Calculated maximum atomic spin moment and gap between filled and empty levels of point defects in crystals that contain germanium

Listed below are 9 point defects in crystals that contain germanium together with their maximum atomic spin moment and gap between filled and empty levels, as calculated in VASP at the HSE03 level. Structural relaxation was carried out earlier with PBE and not repeated for these calculations.

| crystal | crystal structure | defect | max. spin moment of an atom (μB) | gap between filled and empty levels (eV) |
|---|---|---|---|---|
| Si2GeO6 | C2 | 25% Al | 0.238 | 0.00 |
| SiGeO4 | Cc | 25% Al | 0.294 | 0.28 |
| Si3Ge3N8 | R3 | Si vacancy, cell of 27 atoms | 0.566 | 1.23 |
| HfSiGe2O8 | P2 | Ge vacancy (site 2 of 2), cell of 23 atoms | 0.704 | 0.19 |
| GeSe | – | Sb-doped, sheet, cell of 32 atoms | 0.273 | 0.88 |
| Si2GeN4 | P2_1/m | Si vacancy (site 1 of 2), cell of 27 atoms | 0.796 | 0.00 |
| GeS | – | Cl-doped, sheet, cell of 32 atoms | 0.115 | 0.00 |
| Mg2GeSnO6 | R3 | Al-doped, cell of 40 atoms | 0.143 | 0.00 |
| Ge2AsP | – | 11.1% Si, sheet | 0.229 | 0.90 |

If we separate out the 4 crystals that contain oxygen, their mean gap between filled and empty levels comes to 0.12 eV, compared with 0.60 eV for the rest. In this table there is no clear relation between the maximum atomic spin moment and the gap between filled and empty levels.